**Calculated band gap, formation energy, density and volume per atom of crystals of space group P2_1/m that contain nitrogen**

The table lists band gap, formation energy, density and volume per atom for 11 crystals of space group P2_1/m that contain nitrogen, calculated with PBEsol in Quantum ESPRESSO.

| crystal | band gap (eV) | formation energy (eV/atom) | density (g/cm³) | volume per atom (Å³) |
|---|---|---|---|---|
| LaCN2Cl | 3.3 | -1.333 | 4.6 | 15.54 |
| BaCSIN | 3.3 | -0.949 | 4.1 | 25.93 |
| Si2SnN4 | 2.2 | -0.698 | 4.4 | 12.35 |
| Sc2InN3 | 1.2 | -1.324 | 5.9 | 11.60 |
| HfSn2N4 | 0.9 | -0.408 | 6.8 | 16.41 |
| GeSn2N4 | 0.6 | 0.100 | 5.7 | 15.16 |
| Sc3AlN4 | 0.2 | -1.857 | 4.3 | 10.46 |
| Ga2InN3 | 0.0 | -0.069 | 6.6 | 12.48 |
| TaNb3N4 | 0.0 | -1.199 | 10.2 | 10.54 |
| Nb2CrMoN2 | 0.0 | -0.917 | 8.7 | 11.53 |
| ZrNbMoN3 | 0.0 | -1.271 | 8.4 | 10.58 |

The largest volume per atom belongs to BaCSIN (25.93 Å³), the smallest to Sc3AlN4 (10.46 Å³). Where the volume per atom is larger, the band gap is usually larger too.

An exception: Ga2InN3 has a larger volume per atom than Sc3AlN4 (12.48 Å³ against 10.46 Å³), while its band gap is smaller (0.0 eV against 0.2 eV). Split by whether they contain niobium, the crystals give mean volume per atom values of 10.88 Å³ (3 crystals) and 14.99 Å³ (the rest). With almost equal volume per atom (12.35 Å³ and 12.48 Å³), Si2SnN4 and Ga2InN3 still differ in band gap, at 2.2 eV and 0.0 eV.